Calculated quantities: bulk modulus, formation energy, shear modulus and volume per atom. Set: 7 crystals that contain silicon. Method: MACE-MPA-0. Program: MACE 0.3.16.

```
crystal           bulk modulus (GPa)  formation energy (eV/atom)  shear modulus (GPa)  volume per atom (Å³)
MgSiAs2 (I-42d)                 68.6                     −0.3082                   25                24.041
Mg2SiSnN4 (P2_1)               136.8                     −0.7965                   72                12.546
SiGe (Pmc2_1)                   78.2                      0.0108                   45                21.736
Si3Ge5Sn2 (C2)                  61.4                      0.0639                   29                24.327
Si7Ge8Sn (Cm)                   70.7                      0.0461                   37                22.490
PtIr2RuSi4 (Pm)                197.2                     −0.6919                   88                14.545
Zn4Si3GeN8 (P1)                185.4                     −0.6920                  105                10.929
```

Crystals with a higher formation energy mostly have a larger volume per atom as well. Compare SiGe (formation energy 0.0108 eV/atom, volume per atom 21.736 Å³) with MgSiAs2 (formation energy −0.3082 eV/atom, volume per atom 24.041 Å³). Here the crystal with the higher formation energy has the smaller volume per atom.

The 4 crystals that contain germanium have a mean formation energy of −0.1428 eV/atom. The others have a mean of −0.5989 eV/atom. Formation energy ranges from −0.7965 eV/atom for Mg2SiSnN4 to 0.0639 eV/atom for Si3Ge5Sn2.

It cannot be concluded from these calculations that all of these crystals can be made. Some exist only on paper.